# Point defects in crystals that contain copper: maximum shift of a host atom and outward shift of the neighbours

All of the numbers in the following table come from calculations with MEAM, run in LAMMPS. They give the maximum shift of a host atom and outward shift of the neighbours of 8 point defects in crystals that contain copper.

\begin{tabular}{lrrrr}
\hline
crystal & crystal structure & defect & max. shift of a host atom (Å) & mean outward shift of neighbours (Å) \\
\hline
Cu3Pt & Cu3Au type & Cu-on-Pt antisite, cell of 32 atoms & 0.03 & -0.03 \\
CuPt & P4/mmm & Pt vacancy (next to 4 Cu and 8 Pt), cell of 23 atoms & 0.08 & -0.02 \\
Cu7Pd & Pmmm & Cu-on-Pd antisite, cell of 32 atoms & 0.06 & -0.01 \\
Ni2Cu7 & P-31m & Cu vacancy (next to 10 Cu and 2 Ni), cell of 26 atoms & 0.02 & 0.00 \\
NiCu7 & Fm-3m & Ni vacancy, cell of 31 atoms & 0.00 & 0.00 \\
Cu & fcc & Cu vacancy, cell of 26 atoms & 0.00 & 0.00 \\
Co2Cu & I4/mmm & Cu-on-Co antisite, cell of 27 atoms & 0.01 & 0.01 \\
CuPd7 & Fm-3m & Cu vacancy, cell of 31 atoms & 0.01 & 0.01 \\
\hline
\end{tabular}

As a rule of thumb for this table, a larger maximum shift of a host atom mostly comes with a smaller outward shift of the neighbours, even if not every pair of crystals follows it. The comparison of the Cu-on-Co antisite in Co2Cu with the Ni vacancy in NiCu7 goes against the trend. Although the Cu-on-Co antisite in Co2Cu has the larger maximum shift of a host atom of the two, 0.01 Å rather than 0.00 Å, its outward shift of the neighbours is larger: 0.01 Å against 0.00 Å.